I calculated the net spin moment per atom and density of 16 crystals that contain manganese with HSE06. The program used was the unnamed code. The results are collected in the table. Some of these crystals exist only on paper. Calculations like ours cannot show whether all of them can be made.

```json
[
  {"crystal": "La2MnNiO6", "structure": "R-3", "net moment per atom (μB)": 0.5, "density (g/cm³)": 7.0},
  {"crystal": "MnCu2SiS4", "structure": "Pmn2_1", "net moment per atom (μB)": 0.6, "density (g/cm³)": 3.7},
  {"crystal": "MnIr", "structure": "P4/mmm", "net moment per atom (μB)": 0.0, "density (g/cm³)": 14.2},
  {"crystal": "Mn2As2O7", "structure": "C2/m", "net moment per atom (μB)": 0.9, "density (g/cm³)": 4.4},
  {"crystal": "MnPdO2", "structure": "R-3m", "net moment per atom (μB)": 1.0, "density (g/cm³)": 6.9},
  {"crystal": "La2MnZnO6", "structure": "R-3", "net moment per atom (μB)": 0.3, "density (g/cm³)": 7.0},
  {"crystal": "KNaMnCl6", "structure": "P312", "net moment per atom (μB)": 0.3, "density (g/cm³)": 2.1},
  {"crystal": "MnFe7", "structure": "Fm-3m", "net moment per atom (μB)": 3.2, "density (g/cm³)": 7.0},
  {"crystal": "Sr4MnCuO6", "structure": "C2/m", "net moment per atom (μB)": 0.3, "density (g/cm³)": 5.2},
  {"crystal": "Sr2MnO3", "structure": "Immm", "net moment per atom (μB)": 0.6, "density (g/cm³)": 5.2},
  {"crystal": "Mn4C3O", "structure": "R-3m", "net moment per atom (μB)": 1.7, "density (g/cm³)": 6.0},
  {"crystal": "CaLa2MnO6", "structure": "R-3", "net moment per atom (μB)": 0.3, "density (g/cm³)": 6.0},
  {"crystal": "MnTe", "structure": "zinc blende", "net moment per atom (μB)": 2.5, "density (g/cm³)": 4.6},
  {"crystal": "Mn2FeC6N6", "structure": "P-31m", "net moment per atom (μB)": 0.7, "density (g/cm³)": 2.6},
  {"crystal": "KLiMnCl6", "structure": "P312", "net moment per atom (μB)": 0.3, "density (g/cm³)": 2.2},
  {"crystal": "MnCu3Se2S2", "structure": "Cmm2", "net moment per atom (μB)": 0.2, "density (g/cm³)": 4.4}
]
```

Knowing the density of a crystal in this table does not help much to guess its net spin moment per atom. The density ranges from 2.1 g/cm³ for KNaMnCl6 to 14.2 g/cm³ for MnIr. In density, MnPdO2 and MnFe7 are very close, at 6.9 g/cm³ and 7.0 g/cm³. In net spin moment per atom, they are far apart, at 1.0 μB and 3.2 μB.